### Crystals that contain indium: calculated elastic constant C13, elastic constant C11 and volume per atom

Here we look at 7 crystals that contain indium. Their elastic constant C13, elastic constant C11 and volume per atom, given in the table, come from calculations with PBEsol carried out in the unnamed plane-wave code.

| crystal | structure | C13 (GPa) | C11 (GPa) | volume per atom (Å³) |
|---|---|---|---|---|
| InAgO2 | R-3m | 90 | 171.4 | 14.6 |
| TiIn3C3 | P6_3/mmc | 71 | 226.8 | 15.0 |
| LuIn3C3 | P6_3/mmc | 58 | 266.0 | 15.7 |
| InAu | NiAs type | 81 | 91.5 | 21.9 |
| GaIn6As7 | R3 | 33 | 99.9 | 27.3 |
| In6BSb7 | R3 | 28 | 80.8 | 31.5 |
| AlIn6Sb7 | R3 | 26 | 74.9 | 33.8 |

There is a general tendency for the elastic constant C13 to be lower in crystals whose volume per atom is larger, even if not every pair follows it. A case that runs against it is InAu, whose volume per atom of 21.9 Å³ exceeds the 15.0 Å³ of TiIn3C3, while its elastic constant C13 of 81 GPa is higher than the value for TiIn3C3, 71 GPa. The volume per atom ranges from 14.6 Å³ for InAgO2 up to 33.8 Å³ for AlIn6Sb7.